In the table that follows, 13 crystals that contain gold are listed together with their maximum zone-centre phonon frequency without LO shift, density of states near the Fermi level and mean nearest-neighbour distance, as calculated with PBEsol in the unnamed code.

```
crystal    structure  max. phonon at Γ, no LO shift (cm⁻¹)  DOS within 0.2 eV of the Fermi level (states/eV per atom)  mean nearest-neighbour distance (Å)
VAu2            Immm                                202.88                                                       1.09                               2.7476
InAu2PdSb       P3m1                                152.33                                                       0.42                               2.7489
GaAuPd2Sn       P3m1                                216.98                                                       0.40                               2.6032
InAu2BS4         I-4                                589.38                                                       0.05                               2.1394
Nb8Au         I4/mmm                                235.39                                                       0.86                               2.8104
SrGa2Au3      P6/mmm                                195.63                                                       0.44                               2.7655
InAu2Pd       P4/mmm                                162.78                                                       0.44                               2.8630
Au3Pd         I4/mmm                                175.86                                                       0.33                               2.8357
AuPtSn8         C222                                150.52                                                       0.39                               2.7988
InAu6Sn        Fm-3m                                141.00                                                       0.33                               2.9524
Au4W            I4/m                                152.08                                                       0.95                               2.8139
Au3Sb           Pmm2                                136.17                                                       0.30                               2.8775
AuPdSn8         C222                                160.15                                                       0.39                               2.7937
```

Among the crystals listed, InAu2BS4 has the highest maximum zone-centre phonon frequency without LO shift, at 589.38 cm⁻¹, whereas the lowest maximum zone-centre phonon frequency without LO shift, 136.17 cm⁻¹, belongs to Au3Sb. A tendency is seen for the maximum zone-centre phonon frequency without LO shift to decrease as the mean nearest-neighbour distance increases: crystals with a larger mean nearest-neighbour distance mostly show a lower maximum zone-centre phonon frequency without LO shift. Comparison of Nb8Au with InAu2PdSb shows a departure from this pattern. The mean nearest-neighbour distance of Nb8Au is larger (2.8104 Å compared with 2.7489 Å), whereas its maximum zone-centre phonon frequency without LO shift is higher (235.39 cm⁻¹ compared with 152.33 cm⁻¹).

Calculations of this kind do not show whether all of these crystals can be made, and some of them exist only on paper.